**The mean nearest-neighbour distance and work function of films that contain gold**

For 18 films that contain gold, the table gives the mean nearest-neighbour distance and work function. The values come from calculations with PBEsol, carried out in VASP.

| crystal | crystal structure | film | mean nearest-neighbour distance (Å) | work function (eV) |
|---|---|---|---|---|
| Ca2Au2Pb(100) | P4/mbm | 11.9 Å | 2.9216 | 2.977 |
| LaYAu2(110) | – | 10 Å, Y at the surface | 2.9691 | 3.323 |
| AuPd3(111) | Cu3Au type | 11.3 Å | 2.7626 | 5.426 |
| NiAuSn(001) | – | 12 Å, Sn at the surface | 2.6513 | 4.508 |
| LaScAu2(110) | – | 10 Å, Sc at the surface | 2.8600 | 3.490 |
| AuO2(001) | – | 7 Å, Au at the surface | 2.0861 | 6.458 |
| Cu3Au3Pd2(111) | – | 9 Å, Cu at the surface | 2.6231 | 4.750 |
| ScInAu2(110) | Heusler | 4.7 Å | 2.8069 | 4.290 |
| AgAuPt2(010) | C2/m | 8.4 Å | 2.6932 | 5.028 |
| Ni4Au2SiSn(110) | – | 9 Å, Si at the surface | 2.4575 | 5.112 |
| AuSn4(001) | – | 10 Å, Sn at the surface | 2.7749 | 4.392 |
| CoAuSb4(110) | P2/m | 9.5 Å | 2.4790 | 4.539 |
| CuAgAu2Sn2(100) | Immm | 6.0 Å | 2.6832 | 4.519 |
| AgAu6(001) | C2/m | 6.4 Å | 2.7448 | 5.095 |
| AuPd2(111) | – | 7 Å, Pd at the surface | 2.7762 | 5.371 |
| AuPdSn8(010) | C222 | 17.3 Å | 2.7771 | 4.060 |
| AuSn(10-10) | NiAs type | 7.5 Å | 2.7768 | 4.240 |
| BeAuSb(100) | P6_3mc | 8.7 Å | 2.3841 | 4.637 |

- Of all crystals in the table, LaYAu2(110) has the largest mean nearest-neighbour distance, at 2.9691 Å. The smallest mean nearest-neighbour distance belongs to AuO2(001), at 2.0861 Å.
- Crystals with a larger work function tend to have a smaller mean nearest-neighbour distance.
- AuPd3(111) and CoAuSb4(110) form an exception. The work function of AuPd3(111) (5.426 eV) is larger than that of CoAuSb4(110) (4.539 eV). Even so, the mean nearest-neighbour distance of AuPd3(111) (2.7626 Å) is larger than that of CoAuSb4(110) (2.4790 Å).
- A further exception appears when AuPd2(111) is compared with NiAuSn(001). Here AuPd2(111) shows the larger work function (5.371 eV against 4.508 eV). Yet its mean nearest-neighbour distance of 2.7762 Å is larger than the 2.6513 Å found for NiAuSn(001).